# Crystals of space group Pmm2 that contain germanium: volume per atom and density

Below are 7 crystals of space group Pmm2 that contain germanium. We calculated their volume per atom and density with PBEsol, using CP2K. The mean atomic mass is taken from the formula. It is not a result of the calculations.

```
crystal      mean atomic mass (u)  volume per atom (Å³)  density (g/cm³)
Ti2PdPtSiGe                 82.99                 17.00             8.11
HfTiSiGe                    81.77                 16.49             8.24
ZrHf2GeO8                   54.07                 10.74             8.36
Zr2PdPtSiGe                 97.44                 18.95             8.54
TiTaSiGe                    82.38                 15.67             8.73
Li3ZnPt3Ge                  93.01                 14.03            11.01
Hf2PdPtSiGe                126.53                 18.60            11.30
```

Compare the volume per atom and mean atomic mass columns. Mostly, where the volume per atom is larger, the mean atomic mass is higher too. The trend is not strict. For HfTiSiGe the volume per atom is 16.49 Å³, for Li3ZnPt3Ge it is 14.03 Å³. So HfTiSiGe has the larger volume per atom. But the mean atomic mass of HfTiSiGe (81.77 u) is lower than that of Li3ZnPt3Ge (93.01 u). The volume per atom is largest for Zr2PdPtSiGe (18.95 Å³) and smallest for ZrHf2GeO8 (10.74 Å³).

Some of these crystals are known only on paper. These calculations do not tell us which ones can be made.